**Calculated change in volume per atom, distance to the site's neighbours and maximum gap near the Fermi level of bismuth-doped crystals**

Below are 13 bismuth-doped crystals with their change in volume per atom, distance to the site's neighbours and maximum gap near the Fermi level. All values are calculated, with PBEsol in the unnamed plane-wave code.

```
crystal,crystal structure,defect,change in volume (%),mean distance to neighbours (Å),max. gap near the Fermi level (eV)
PtN2,Pa-3,"Bi-doped, cell of 24 atoms",5.72,2.2787,0.716
ZrHfTiGeO8,I-4,"Bi-doped, cell of 48 atoms",1.77,2.3114,2.251
ZnO,wurtzite,"Bi-doped, cell of 48 atoms",2.85,2.2310,1.236
TiNi4SiO8,F-43m,"Bi-doped, cell of 28 atoms",6.76,2.3005,0.641
ZrO2,P2_1/c,"Bi-doped, cell of 48 atoms",1.33,2.2638,2.474
TiSiO4,C2,"Bi-doped, cell of 36 atoms",-3.33,2.1046,2.975
SiO2,C2/c,"Bi-doped, cell of 24 atoms",4.33,2.1079,3.928
ZnS,R3m,"Bi-doped, cell of 30 atoms",3.52,2.7607,1.124
Ca2Nb2O7,Fd-3m,"Bi-doped, cell of 44 atoms",0.54,2.2753,1.760
SnSeO4,Pnma,"Bi-doped, cell of 24 atoms",-2.12,2.3473,1.102
SrCaTi2O6,I-42m,"Bi-doped, cell of 40 atoms",0.88,2.5410,2.418
PbTe,rock salt,"Bi-doped, cell of 32 atoms",-0.41,3.1978,0.404
CdS,wurtzite,"Bi-doped, cell of 36 atoms",2.23,2.7969,0.226
```

In this table the largest change in volume per atom belongs to Bi-doped TiNi4SiO8, with 6.76 %, and the smallest change in volume per atom to Bi-doped TiSiO4, with -3.33 %. Sorting the crystals by maximum gap near the Fermi level does not bring their change in volume per atom into any recognisable order. A similar maximum gap near the Fermi level does not mean a similar change in volume per atom here: Bi-doped ZnS (1.124 eV) and Bi-doped SnSeO4 (1.102 eV) have a change in volume per atom of 3.52 % and -2.12 %.